**Computed values of surface energy and mean nearest-neighbour distance: films with (110) faces that contain nickel**

Values of surface energy and mean nearest-neighbour distance are given for 8 films with (110) faces that contain nickel. All were calculated with MEAM in LAMMPS 22 Jul 2025.

```
crystal	crystal structure	film	surface energy (J/m²)	mean nearest-neighbour distance (Å)
Al4Ni(110)	I4/m	8.6 Å	1.251	2.4868
TiAlNi2(110)	Heusler	8.2 Å	1.996	2.4677
FeCo2Ni2(110)	I4/mmm	7.0 Å	2.144	2.4378
Ni3Pd2(110)	I4/mmm	5.7 Å	1.783	2.4992
Al3CoNi2(110)	P4/mmm	6.0 Å	1.496	2.4349
FeNi(110)	P4/mmm	5.2 Å	2.094	2.4679
Ni3Pt(110)	C2/m	8.8 Å	2.240	2.4766
Ni(110)	fcc	18.4 Å	2.182	2.4680
```

Across the table, the mean nearest-neighbour distance ranges from 2.4349 Å for Al3CoNi2(110) to 2.4992 Å for Ni3Pd2(110). The data give no consistent trend of mean nearest-neighbour distance with surface energy.